Calculated elastic constant C13 and mean nearest-neighbour distance of crystals that contain lanthanum

Here 18 crystals that contain lanthanum are set side by side by their elastic constant C13 and mean nearest-neighbour distance. Every value was computed with MACE-MPA-0 using MACE.

| crystal | structure | C13 (GPa) | mean nearest-neighbour distance (Å) |
|---|---|---|---|
| LaTi2AuO6 | P4/mmm | 152.27 | 2.11 |
| La3Ti2AlO9 | P4/mmm | 138.13 | 2.09 |
| LaNbSi2O8 | I-4m2 | 122.89 | 1.76 |
| La3Al2FeO9 | P4/mmm | 122.42 | 2.07 |
| LaFePS | P4/nmm | 109.85 | 2.55 |
| RbLaHf2O6 | P4/mmm | 102.82 | 2.23 |
| LaScAlGaO6 | R3 | 90.80 | 2.00 |
| LaBiO3 | P-3m1 | 81.35 | 2.41 |
| La2ScInO6 | P4/mmm | 79.54 | 2.21 |
| LaSi6 | P4/nbm | 74.11 | 2.58 |
| LaYH2O2 | P4/nmm | 68.69 | 2.33 |
| Ba2LaNbCu2O8 | P4/mmm | 65.58 | 2.17 |
| LaMgSi | I4_1md | 39.41 | 2.84 |
| La2Al8Ni | P4/mmm | 35.71 | 2.81 |
| LaSc2S4Br | P4/mmm | 29.89 | 2.60 |
| La2Ti2TeO5 | P4/mmm | 29.66 | 2.24 |
| La2MgPb | P6_3/mmc | 29.59 | 3.04 |
| LaYBr6 | P-6 | 16.95 | 2.95 |

The elastic constant C13 and the mean nearest-neighbour distance tend to pull in opposite directions: where the elastic constant C13 is higher, the mean nearest-neighbour distance is usually smaller. Not every crystal follows suit. Although LaFePS exceeds Ba2LaNbCu2O8 in elastic constant C13, with 109.85 GPa against 65.58 GPa, its mean nearest-neighbour distance of 2.55 Å is larger than that of Ba2LaNbCu2O8, which is 2.17 Å. Also at odds with the trend are LaSi6 and La2Ti2TeO5. The elastic constant C13 of LaSi6 is higher (74.11 GPa against 29.66 GPa for La2Ti2TeO5), and yet La2Ti2TeO5 shows a mean nearest-neighbour distance of 2.24 Å while that of LaSi6 is 2.58 Å, so it is LaSi6 whose mean nearest-neighbour distance is larger.